Table of density and longitudinal speed of sound for crystals of four elements

Calculations with GFN1-xTB in tblite 0.8.0 yield the density and longitudinal speed of sound of the 8 crystals of four elements in the table.

```
crystal           density (g/cm³)  longitudinal speed of sound (km/s)
Al2Ga2BP5 (R3m)             2.983                                 6.7
Al8GaInP10 (Pm)             2.667                                 6.5
Al4Ga4P7N (Cm)              3.087                                 6.2
Al3Ga3As4P2 (P1)            4.029                                 5.2
Si4Ge5Sn2C (Cm)             4.626                                 5.1
AlGa3As2P2 (Pm)             4.094                                 5.1
ScGa4InN6 (Cm)              5.739                                 5.1
Al2Ga6As7P (Cm)             4.598                                 4.6
```

The longitudinal speed of sound ranges from 4.6 km/s for Al2Ga6As7P to 6.7 km/s for Al2Ga2BP5. The density and the longitudinal speed of sound tend to move in opposite directions across the table.

A counterexample is ScGa4InN6, whose density of 5.739 g/cm³ is higher than the 4.598 g/cm³ of Al2Ga6As7P, while its longitudinal speed of sound, 5.1 km/s, is higher than the 4.6 km/s found for Al2Ga6As7P. A mean longitudinal speed of sound of 5.0 km/s holds for the 3 crystals that contain arsenic, and one of 5.9 km/s for the others. These calculations say nothing about whether all the crystals can be made. Some of them exist only on paper.